# Films that contain tin: ionisation energy, electron affinity and minimum direct gap

The following ionisation energy, electron affinity and minimum direct gap of 9 films that contain tin come from calculations I ran in GPAW 26.7.0 with RPBE. I took the structures from an earlier relaxation at the PBE level.

```
crystal,crystal structure,film,ionisation energy (eV),electron affinity (eV),minimum direct gap (eV)
SiGeSn2(11-20),R3m,"6.5 Å, H-capped",4.6,3.31,1.471
SnPbTe2(110),P4/mmm,13.0 Å,4.2,3.41,0.758
Ge2Sn2Te3Se(010),Cm,8.6 Å,4.4,3.66,0.853
SiSn(0001),P-6m2,"14.1 Å, H-capped",4.3,3.92,0.342
SiSnC2(11-20),P6_3mc,6.7 Å,4.7,4.17,0.731
ZrSnSe4(110),Imma,8.2 Å,5.7,5.28,0.372
ZnSnO3(100),C2/m,12.6 Å,6.0,5.30,0.716
SnSiO4(100),P-42_1m,9.1 Å,7.2,5.32,1.932
GeSnO4(100),Cmmm,6.5 Å,8.0,6.88,1.117
```

- Of all entries, GeSnO4(100) shows the largest electron affinity (6.88 eV) and SiGeSn2(11-20) the smallest (3.31 eV).
- Where the ionisation energy is higher, the electron affinity tends to be larger too.
- The tendency does not hold for SiGeSn2(11-20) and SiSn(0001). Although SiGeSn2(11-20) has the higher ionisation energy, 4.6 eV compared with 4.3 eV, its electron affinity of 3.31 eV is smaller than the 3.92 eV of SiSn(0001).
- Averaged over the 3 crystals that contain oxygen, the electron affinity is 5.83 eV. For the rest it is 3.96 eV.